# Calculated net spin moments per atom of crystals of four elements

Using r2SCAN in the unnamed plane-wave code, we calculated the net spin moments per atom of 13 crystals of four elements, and the results are collected in the table below. The mean atomic mass is given by the formula of each crystal, not by the calculations.

```
crystal	net moment per atom (μB)	mean atomic mass (u)
CuAgRhRu (F-43m)	0.8	93.85
MnFeNiPt (Pmm2)	0.0	91.14
FeCu2SnSe4 (I-42m)	0.0	77.19
CoNiCu4Ag2 (Pm)	0.3	73.44
Nb2AlCo7Mo3 (R3m)	0.9	70.24
AlFeAu2O4 (R-3m)	0.6	67.60
TiInCo2N (P4/mmm)	0.6	58.91
NaHf2FeO6 (Amm2)	0.5	53.18
Ba3Nb2MnO9 (P-3m1)	0.3	53.12
Hf2NbVO8 (I-4)	0.2	52.40
MgCd2CoO4 (Cm)	0.0	46.51
TaNb2VO8 (Cmm2)	0.3	45.47
Na2CoSnO4 (C2/m)	0.4	35.95
```

Plotting the mean atomic mass against the net spin moment per atom for these crystals would give a scatter with no clear trend.